Below are volume per atom, Poisson's ratio, longitudinal speed of sound and transverse speed of sound of 9 crystals that contain nitrogen. None of the values is measured. They were computed in SevenNet with SevenNet-l3i5+D3(BJ).

```
crystal,structure,volume per atom (Å³),Poisson's ratio,longitudinal speed of sound (km/s),transverse speed of sound (km/s)
Zr2N2O,I4/mmm,18.1,0.406,6.7,2.66
InN,zinc blende,15.9,0.342,5.3,2.60
GaIn4N5,I-4,14.9,0.331,5.6,2.82
Y3AlGa2N6,Cm,14.3,0.366,6.1,2.79
Ta6NbSbN8O8,P1,13.7,0.362,6.1,2.82
GaInN2,P-4m2,13.5,0.312,6.1,3.17
Ga3In2N5,R3m,13.2,0.312,6.1,3.21
Mg4Si3GeN8,P1,10.9,0.263,9.3,5.27
Al5GaN6,P31m,10.6,0.264,9.6,5.45
```

Sorting by Poisson's ratio roughly reverses the order by transverse speed of sound. The crystals with a higher Poisson's ratio mostly show a lower transverse speed of sound. Y3AlGa2N6 and InN form an exception. Y3AlGa2N6 has a higher Poisson's ratio (0.366 against 0.342). Its transverse speed of sound is higher all the same (2.79 km/s against 2.60 km/s). No crystal here exceeds Zr2N2O in Poisson's ratio, at 0.406. None falls below Mg4Si3GeN8, at 0.263. These calculations do not show whether all of these crystals can be made. Some exist only on paper.